## Calculated minimum optical phonon frequency and elastic constant C13 of crystals that contain palladium

The values of minimum optical phonon frequency and elastic constant C13 in this table are calculated, not measured. They come from EAM runs in LAMMPS 22 Jul 2025 for 18 crystals that contain palladium. The mean atomic mass needs no calculation. The formula fixes it.

| crystal | structure | mean atomic mass (u) | min. optical phonon at Γ (cm⁻¹) | C13 (GPa) |
|---|---|---|---|---|
| Co4PdPt5 | P4/m | 131.8 | 23.21 | 206 |
| Co2PdPt | P4mm | 104.8 | 37.56 | 185 |
| Ni4PdPt2 | R3m | 104.5 | 41.29 | 119 |
| Co2NiPd | R-3m | 70.7 | 42.42 | 107 |
| Pd2Pt3 | R-3m | 159.6 | 43.15 | 213 |
| ZrCu2Pd | P4/mmm | 81.2 | 44.04 | 137 |
| Cu3Pd2 | R-3m | 80.7 | 51.43 | 111 |
| NiPd | P-3m1 | 82.6 | 65.44 | 96 |
| Co2Ni2Pd | R-3m | 68.3 | 68.04 | 111 |
| FeNi2Pd | R3m | 69.9 | 70.98 | 90 |
| Fe2Co2Pd3 | I4mm | 78.4 | 78.45 | 166 |
| AlAuPd6 | P4/mmm | 107.8 | 85.37 | 150 |
| Ni2PdPt | P4mm | 104.7 | 96.13 | 169 |
| TaPd8 | I4/mmm | 114.7 | 99.06 | 168 |
| Fe2PdPt | I4/mmm | 103.3 | 105.01 | 179 |
| NiPd | P4/nmm | 82.6 | 105.21 | 143 |
| Fe3Co2Pd | P-3m1 | 65.3 | 132.98 | 110 |
| FeNiPd2 | P4/mmm | 81.8 | 134.91 | 154 |

The highest elastic constant C13 here is 213 GPa, for Pd2Pt3. The lowest is 90 GPa, for FeNi2Pd. In this table, the elastic constant C13 tends to be higher where the mean atomic mass is higher. Compare Ni4PdPt2 with Fe2Co2Pd3. The mean atomic mass of Ni4PdPt2 is higher, at 104.5 u versus 78.4 u. Its elastic constant C13, at 119 GPa versus 166 GPa, is lower all the same. AlAuPd6 too goes against the tendency when set beside Fe2PdPt. It has the higher mean atomic mass of the two, 107.8 u compared with 103.3 u for Fe2PdPt. Its elastic constant C13, 150 GPa, is lower than the 179 GPa found for Fe2PdPt.